Mean nearest-neighbour distance, density and formation energy of crystals of space group F-43m that contain sulfur

This table holds calculated mean nearest-neighbour distance, density and formation energy for 11 crystals of space group F-43m that contain sulfur. The method is PBEsol, the program VASP.

\begin{tabular}{lrrr}
\hline
crystal & mean nearest-neighbour distance (Å) & density (g/cm³) & formation energy (eV/atom) \\
\hline
MgZnAl4S8 & 2.374 & 2.957 & -1.149 \\
InBSBr4 & 2.528 & 3.889 & -0.005 \\
Al4FeHgS8 & 2.374 & 3.994 & -0.861 \\
V4GaS8 & 2.275 & 4.047 & -0.994 \\
Cr4FeCuS8 & 2.257 & 4.253 & -0.663 \\
MgIn4CuS8 & 2.435 & 4.472 & -0.638 \\
In5CuS8 & 2.457 & 4.892 & -0.572 \\
AlMo4S8 & 2.309 & 4.912 & -0.929 \\
Co4NiPdS8 & 2.198 & 5.400 & -0.551 \\
LiLu4InS8 & 2.511 & 5.564 & -1.766 \\
Ta4FeS8 & 2.354 & 7.168 & -0.950 \\
\hline
\end{tabular}

Of all entries, Ta4FeS8 has the highest density (7.168 g/cm³) and MgZnAl4S8 the lowest (2.957 g/cm³). The mean nearest-neighbour distance does not follow the density in any clear way here. Averaged over the 3 crystals that contain aluminium, the density is 3.954 g/cm³, against 4.961 g/cm³ for the others.